Exercise: mean nearest-neighbour distance and minimum direct gap of crystals that contain aluminium

The mean nearest-neighbour distance and minimum direct gap of 12 crystals that contain aluminium are given below. These values come from calculations with revPBE+D3(BJ) in GPAW. One column is not a calculated result. The mean atomic mass follows from the formula of each crystal.

```
crystal          mean nearest-neighbour distance (Å)  minimum direct gap (eV)  mean atomic mass (u)
AlInSbAs (Pmm2)                               2.5668                     0.37                    85
Al2GaSb3 (P3m1)                               2.6438                     0.74                    81
AlInSbP (Pmm2)                                2.5027                     0.42                    74
Al2GaAs3 (P3m1)                               2.4450                     1.33                    58
Al4Se3S (P3m1)                                2.4126                     2.29                    47
Al2SeS (P-6m2)                                2.3784                     2.34                    41
Al2GaP3 (P3m1)                                2.3510                     2.31                    36
Al4SeS3 (P3m1)                                2.3427                     2.35                    35
Al3InN4 (P3m1)                                1.9128                     1.39                    31
AlP (wurtzite)                                2.3481                     2.57                    29
MgAl2C2 (P-3m1)                               2.0875                     2.97                    20
AlH3 (R-3c)                                   1.7082                     3.07                     8
```

Of all the crystals, AlH3 has the largest minimum direct gap, with 3.07 eV. At the other end stands AlInSbAs, with 0.37 eV. A tendency appears when we sort by the minimum direct gap. As the minimum direct gap becomes larger, the mean atomic mass mostly becomes lower. An example against the trend is Al2SeS compared with Al3InN4. With 2.34 eV against 1.39 eV, Al2SeS has the larger minimum direct gap. Its mean atomic mass, however, is higher: 41 u against 31 u. Look at Al2GaP3 2.31 eV, Al2GaAs3 1.33 eV, Al2GaSb3 0.74 eV. The crystals differ only in one element, which descends its group. The minimum direct gap decreases throughout. Split the table into two groups. The 3 crystals that contain antimony have a mean minimum direct gap of 0.51 eV. The others have a mean of 2.29 eV.